Here I collect 15 crystals of space group P4/mmm and give their elastic constant C13, elastic constant C33 and volume per atom, each calculated with MACE-MPA-0+D3(BJ) using MACE 0.3.16.

```
crystal     C13 (GPa)  C33 (GPa)  volume per atom (Å³)
Cs2BaPbCl6       6.19       52.0                39.853
K4NiPtH4         7.53       34.2                19.611
CsSnBr2Cl        7.91       49.1                37.323
BaSrSeO         14.65      102.3                26.744
NaAgCl2         22.41       63.7                21.379
Sr6SnPbO2       26.56       93.0                26.704
LiAgCl2         29.90       61.8                19.520
Yb2SO           39.55      231.3                17.421
NaTaSO2         45.26      232.6                15.470
Na2TaNbO6       76.13      413.8                12.570
Ba2TiPbO6       85.60      239.8                14.393
Cs2TaNbO6       93.59      323.3                14.211
Ba2HfTiO6       99.78      308.5                13.734
BaHfAl2O6      109.12      323.0                10.622
LaLuAl2O6      119.70      368.1                10.248
```

A higher elastic constant C13 usually goes with a smaller volume per atom here. Compare BaSrSeO with K4NiPtH4. Although BaSrSeO has the higher elastic constant C13, 14.65 GPa against 7.53 GPa, its volume per atom of 26.744 Å³ is larger than that of K4NiPtH4, 19.611 Å³. Of all the crystals here, Cs2BaPbCl6 has the largest volume per atom (39.853 Å³), while LaLuAl2O6 has the smallest (10.248 Å³). Keep in mind that some of these crystals exist only on paper, and that these calculations do not show whether all of them can be made.